## Results for work function and density of states near the Fermi level of films that contain silicon

The work function and density of states near the Fermi level of 13 films that contain silicon were calculated with WC by means of GPAW. The values are reported in the table below. All calculations were performed on structures that had been relaxed with PBEsol beforehand.

```
crystal           crystal structure                     film  work function (eV)  DOS within 0.2 eV of the Fermi level (states/eV per atom)
HfSi(100)                      Pnma                    6.8 Å                 2.9                                                       0.47
CaSi2(10-11)                   R-3m                   16.1 Å                 3.9                                                       0.36
ZrTiSi2(100)                 Pmn2_1                    5.6 Å                 3.9                                                       0.55
TiSiGe(001)                    C2/c                    4.3 Å                 4.0                                                       0.75
Hf3Pd3Si2Pb(001)                  –  11 Å, Pb at the surface                 4.1                                                       0.54
VSi2(0001)                   P6_222                    8.4 Å                 4.2                                                       0.97
Ta2NbSi6(001)                  C222                   19.7 Å                 4.3                                                       0.56
MnSi(001)                     P2_13                    8.9 Å                 4.3                                                       0.56
TiPtSi2(010)                 P2_1/m                    7.4 Å                 4.5                                                       0.79
CoSi2(110)                        –  10 Å, Co at the surface                 4.7                                                       0.49
PdPtSi2(100)                 Pmn2_1                    7.1 Å                 4.8                                                       0.38
WMoSi4(110)                    Cmme                    5.9 Å                 4.9                                                       0.44
Si7C(010)                        Cm                    7.3 Å                 4.9                                                       0.21
```

Within this set of crystals, the density of states near the Fermi level shows no evident dependence on the work function.